The table below lists the maximum shift of a host atom and defect formation energy of 9 point defects in crystals that contain gallium, all calculated with SevenNet-l3i5+D3(BJ) in SevenNet.

| crystal | crystal structure | defect | max. shift of a host atom (Å) | defect formation energy (eV) |
|---|---|---|---|---|
| GaS | P6_3/mmc | Li interstitial, cell of 33 atoms | 0.06 | -1.858 |
| Ga2In4As3P3 | Cm | In-on-P antisite (site 2 of 3), cell of 24 atoms | 0.20 | 1.534 |
| Sc3Al2GaN6 | R3 | Ga-on-Sc antisite, cell of 24 atoms | 0.13 | 2.151 |
| AlGa2As3 | Imm2 | Al vacancy, cell of 29 atoms | 0.32 | 2.396 |
| Ga3InSe4 | P3m1 | Se vacancy (site 2 of 4), cell of 31 atoms | 0.31 | 2.483 |
| GaIn5Sb2P4 | C222 | In vacancy (site 3 of 3), cell of 23 atoms | 0.21 | 2.909 |
| GaAlAs2 | R3m | As vacancy (next to 1 Al and 3 Ga), cell of 27 atoms | 0.36 | 2.957 |
| ScGa3O6 | Cm | O vacancy (next to 2 Ga and 1 Sc), cell of 29 atoms | 0.50 | 5.185 |
| AlGaInN3 | P3m1 | N vacancy (next to 3 Al and 1 Ga), cell of 35 atoms | 0.38 | 5.206 |

- The defect formation energy and the maximum shift of a host atom broadly rise together: the crystals with a higher defect formation energy are, for the most part, those with a larger maximum shift of a host atom.
- Compare the In vacancy in GaIn5Sb2P4 with the Al vacancy in AlGa2As3: the In vacancy in GaIn5Sb2P4 has the higher defect formation energy, 2.909 eV as against 2.396 eV, and yet its maximum shift of a host atom (0.21 Å) is smaller than that of the Al vacancy in AlGa2As3 (0.32 Å).
- The maximum shift of a host atom is largest for the O vacancy in ScGa3O6 (0.50 Å) and smallest for the Li interstitial in GaS (0.06 Å).